Formation energy, band gap and effective electron mass of crystals of space group Cmm2

The values in the table were obtained from PBEsol calculations in the unnamed code and cover the formation energy, band gap and effective electron mass of 13 crystals of space group Cmm2.

```
crystal	formation energy (eV/atom)	band gap (eV)	electron mass (mₑ)
SiGeSn2O8	-1.93	1.5	0.23
Mg3Zn2Hg3Se8	-0.69	0.6	0.07
Ta2MoO8	-2.54	1.3	0.64
Hf2SiSnO8	-2.78	2.9	0.46
Ti2SiSnO8	-2.61	1.6	1.54
SiGe2PbO8	-1.67	0.8	0.19
Mg2BiSb3O12	-1.68	0.5	0.24
ZnCd3Se2S2	-0.63	0.8	0.09
Cs3Rb3I2BrCl3	-1.84	3.8	0.31
Zr2SiSnO8	-2.75	2.8	1.31
BeCd3Se2S2	-0.65	1.3	0.14
Ba3HfTi2O9	-3.29	2.2	0.64
Cs3Rb3IBr2Cl3	-1.88	4.1	0.32
```

The effective electron mass and the formation energy mostly ran in opposite directions: crystals with a larger effective electron mass generally showed a lower formation energy. Comparing Ti2SiSnO8 with Ba3HfTi2O9 went against the tendency: the effective electron mass of Ti2SiSnO8 was larger (1.54 mₑ against 0.64 mₑ), yet its formation energy was higher (-2.61 eV/atom against -3.29 eV/atom).

These calculations did not show whether all of these crystals can be made, and some of them exist only on paper.